### Density of states near the Fermi level and distance to the site's neighbours for a set of point defects in crystals that contain carbon

Listed below are 6 point defects in crystals that contain carbon. For each, the density of states near the Fermi level and distance to the site's neighbours were obtained by calculation with PBEsol in VASP 6.6.1.

```
crystal	crystal structure	defect	DOS within 0.4 eV of the Fermi level (states/eV per atom)	mean distance to neighbours (Å)
HfTa2C3	Immm	16.7% B	0.27	2.2794
TiTa2AlC2	P3m1	8.33% Nb	0.34	2.1467
TiTa3Al2C2	P3m1	N-doped, cell of 32 atoms	0.34	2.1601
Zr2InC	P6_3/mmc	Cl-doped, cell of 32 atoms	0.38	2.4457
TaNbC	P3m1	11.1% V	0.39	2.0917
TaNb5C6	R32	O-doped, cell of 24 atoms	0.46	2.1758
```

Within this table, the density of states near the Fermi level and the distance to the site's neighbours show no clear relation.